Computed Young's modulus and volume per atom for crystals that contain nickel

This memo covers 6 crystals that contain nickel. Their Young's modulus and volume per atom come from PBE calculations run in Quantum ESPRESSO and are given in the table that follows. Expect PBE volumes to be a little too large and the corresponding densities a little too small.

```
crystal     structure  Young's modulus (GPa)  volume per atom (Å³)
VNiSi    half-Heusler                  190.8                 13.73
Na2NiF6         Fm-3m                   33.6                 12.80
MgNi3C          Pm-3m                  158.6                 11.14
HfNiPb   half-Heusler                  163.6                 20.05
NiIr           P4/mmm                  341.0                 12.75
AlNi        CsCl type                  184.1                 12.09
```

In this table, Young's modulus and volume per atom show no clear relation to each other. Of the crystals listed, HfNiPb has the largest volume per atom (20.05 Å³) and MgNi3C has the smallest volume per atom (11.14 Å³).